**Crystals of three elements and their calculated effective electron mass, Young's modulus and volume per atom**

This table gives the effective electron mass, Young's modulus and volume per atom of 9 crystals of three elements, as obtained from PBE+D3 calculations carried out in SIESTA.

| crystal | electron mass (mₑ) | Young's modulus (GPa) | volume per atom (Å³) |
|---|---|---|---|
| K3LiBr4 (Pm-3m) | 0.445 | 22.16 | 33.278 |
| InAgI4 (P2/m) | 0.804 | 24.59 | 36.191 |
| KLi3Br4 (Pm-3m) | 0.378 | 34.46 | 25.261 |
| NaLi3I4 (Pm-3m) | 0.312 | 37.20 | 28.248 |
| MgHgS2 (P-4m2) | 0.161 | 39.99 | 24.288 |
| MgZnSe2 (R3m) | 0.134 | 52.01 | 24.827 |
| LiAuO (I4/mmm) | 0.594 | 65.98 | 13.330 |
| Al2AsP (R3m) | 0.325 | 108.80 | 22.107 |
| LaAlO3 (cubic perovskite) | 0.548 | 333.42 | 10.958 |

The highest Young's modulus in the table belongs to LaAlO3, with 333.42 GPa, and the lowest Young's modulus to K3LiBr4, with 22.16 GPa. Looking down the table, one sees that the volume per atom mostly runs opposite to the Young's modulus: crystals with a higher Young's modulus usually have a smaller volume per atom. InAgI4 is an exception to this trend: its Young's modulus is higher than that of K3LiBr4 (24.59 GPa against 22.16 GPa), yet its volume per atom is larger (36.191 Å³ against 33.278 Å³).